Listed here are 14 nickel vacancies in crystals that contain silicon together with their defect formation energy and density of states near the Fermi level, each calculated with PBE in VASP 6.6.1.

```
crystal       crystal structure                                                            defect  defect formation energy (eV)  DOS within 0.4 eV of the Fermi level (states/eV per atom)
CoNiSi             half-Heusler                                      Ni vacancy, cell of 23 atoms                        -1.088                                                      1.068
TiNiSi2                  P4/mmm                                      Ni vacancy, cell of 31 atoms                         0.968                                                      0.493
Co2Ni2SiGe                   Pm  Ni vacancy (next to 5 Co, 3 Ge, 3 Ni and 2 Si), cell of 23 atoms                         1.199                                                      0.770
LaNiSi                   I4_1md                                      Ni vacancy, cell of 29 atoms                         1.443                                                      0.806
Ni3Pt5Si6Ge2                 Pm                        Ni vacancy (site 2 of 3), cell of 31 atoms                         1.452                                                      0.308
Ni2SiGe                  P2_1/m                        Ni vacancy (site 1 of 2), cell of 31 atoms                         1.619                                                      0.327
NiPtSi2                  Pmn2_1                                      Ni vacancy, cell of 31 atoms                         1.793                                                      0.307
Ni3PtSi4                     Pm                        Ni vacancy (site 2 of 3), cell of 31 atoms                         1.800                                                      0.302
Ni3PdSi4                 P2_1/m                        Ni vacancy (site 1 of 3), cell of 31 atoms                         1.828                                                      0.310
NiSi                       Pnma                                      Ni vacancy, cell of 31 atoms                         1.977                                                      0.300
Co2NiSi6                 I4/mmm                                      Ni vacancy, cell of 35 atoms                         2.370                                                      0.273
NiRuSi4                  P4/mmm                                      Ni vacancy, cell of 23 atoms                         2.376                                                      0.396
CoNi2Si6                  P-3m1                                      Ni vacancy, cell of 35 atoms                         2.446                                                      0.254
CoNiSi4                I4_1/amd                                      Ni vacancy, cell of 23 atoms                         2.499                                                      0.253
```

The highest density of states near the Fermi level in the table belongs to the Ni vacancy in CoNiSi, at 1.068 states/eV per atom. The lowest belongs to the Ni vacancy in CoNiSi4, at 0.253 states/eV per atom. The defect formation energy and the density of states near the Fermi level tend to move in opposite directions: where the defect formation energy is higher, the density of states near the Fermi level is mostly lower. The tendency does not hold for the Ni vacancy in NiRuSi4 and the Ni vacancy in NiPtSi2. Although the defect formation energy of the Ni vacancy in NiRuSi4 is higher (2.376 eV, compared with 1.793 eV), its density of states near the Fermi level of 0.396 states/eV per atom is higher than the 0.307 states/eV per atom of the Ni vacancy in NiPtSi2. Although the defect formation energy is almost identical for the Ni vacancy in LaNiSi and the Ni vacancy in Ni3Pt5Si6Ge2, at 1.443 eV and 1.452 eV, their density of states near the Fermi level differs markedly: 0.806 states/eV per atom against 0.308 states/eV per atom. For the defect energies, the defects are neutral and atoms are exchanged with the pure elements.